### Minimum direct gap, electron affinity and ionisation energy across films with (110) faces

Let's look at 13 films with (110) faces. We use GPAW with PBE to calculate their minimum direct gap, electron affinity and ionisation energy, and the table sums them up. We don't relax the structures in these runs. That step uses PBEsol, a different method, and happens first.

\begin{tabular}{lrrrrr}
\hline
crystal & crystal structure & film & minimum direct gap (eV) & electron affinity (eV) & ionisation energy (eV) \\
\hline
SiC(110) & zinc blende & 10.8 Å, H-capped & 1.95 & 3.2 & 5.02 \\
SrF2(110) & fluorite & 10.2 Å & 5.50 & 0.9 & 6.43 \\
C(110) & diamond & 7.5 Å, H-capped & 2.15 & 1.1 & 3.20 \\
InAs(110) & zinc blende & 6.5 Å & 0.89 & 4.5 & 4.88 \\
ZnSe(110) & zinc blende & 6.0 Å & 2.08 & 3.6 & 5.63 \\
CdS(110) & zinc blende & 14.4 Å & 1.48 & 4.5 & 5.96 \\
MgO(110) & rock salt & 8.9 Å & 2.10 & 2.5 & 4.64 \\
InAlN2(110) & I-42d & 6.6 Å & 1.35 & 4.2 & 5.24 \\
CdSe(110) & rock salt & 4.0 Å & 0.89 & 4.2 & 5.08 \\
GeSnSeS(110) & Pmc2\_1 & 11.7 Å & 1.09 & 3.9 & 4.75 \\
TiO2(110) & I4\_1/amd & 6.7 Å & 2.25 & 4.3 & 6.50 \\
In2Se3(110) & Imm2 & 3.9 Å & 2.05 & 3.6 & 5.41 \\
Cs2HfCl6(110) & Fm-3m & 10.9 Å & 4.10 & 3.0 & 7.14 \\
\hline
\end{tabular}

If we compare any two crystals, the one with the larger electron affinity most often has the smaller minimum direct gap. Compare TiO2(110) with SiC(110). With 4.3 eV against 3.2 eV, TiO2(110) has the larger electron affinity, yet its minimum direct gap of 2.25 eV comes out larger than the 1.95 eV we find for SiC(110). We also see it for CdS(110) compared with CdSe(110): CdS(110) has the larger electron affinity, 4.5 eV to 4.2 eV, while its minimum direct gap of 1.48 eV is larger than the 0.89 eV we get for CdSe(110).